We calculated the density of states near the Fermi level, defect formation energy and maximum shift of a host atom of 10 point defects in crystals that contain aluminium with r2SCAN+SOC. The calculations used the unnamed code. The table gives the results.

```
crystal	crystal structure	defect	DOS within 0.4 eV of the Fermi level (states/eV per atom)	defect formation energy (eV)	max. shift of a host atom (Å)
La3AlO	Pm-3m	H interstitial, cell of 41 atoms	0.7	-0.2	0.11
Zr3AlIn2	P4/mmm	H interstitial, cell of 25 atoms	0.6	-0.1	0.12
AlRu	CsCl type	Ru vacancy, cell of 31 atoms	0.7	0.3	0.02
Ti3Al2Mo	P-3m1	Mo-on-Al antisite, cell of 54 atoms	0.5	0.5	0.24
Al4Co2CuRu	I4/mmm	Ru vacancy, cell of 31 atoms	0.4	1.6	0.03
Ti4Al5Ag	P4/mmm	Ti vacancy (site 2 of 2), cell of 39 atoms	0.6	1.9	0.10
Al3Rh2Ru	P4/mmm	B interstitial, cell of 25 atoms	0.2	2.3	0.49
Al2WMo5	P-4m2	W vacancy, cell of 31 atoms	0.5	3.4	0.09
Ti4Al2WC3	R3m	Ti vacancy (site 1 of 4), cell of 39 atoms	0.3	6.4	0.09
Sr3NbAl2O9	P-3m1	Sr vacancy (site 2 of 2), cell of 44 atoms	0.4	9.7	0.10
```

The defect formation energy largely runs against the density of states near the Fermi level. Crystals with a higher density of states near the Fermi level mostly show a lower defect formation energy. An exception is the Sr vacancy in Sr3NbAl2O9. Its density of states near the Fermi level of 0.4 states/eV per atom is higher than the 0.2 states/eV per atom of the B interstitial in Al3Rh2Ru. Its defect formation energy of 9.7 eV is higher than the 2.3 eV of the B interstitial in Al3Rh2Ru. Another exception involves the Ti vacancy in Ti4Al5Ag and the Mo-on-Al antisite in Ti3Al2Mo. The Ti vacancy in Ti4Al5Ag has the higher density of states near the Fermi level, with 0.6 states/eV per atom compared with 0.5 states/eV per atom for the Mo-on-Al antisite in Ti3Al2Mo. Even so, its defect formation energy of 1.9 eV is higher than the 0.5 eV of the Mo-on-Al antisite in Ti3Al2Mo.

All defects are neutral. Their energies refer to atoms exchanged with the pure elements.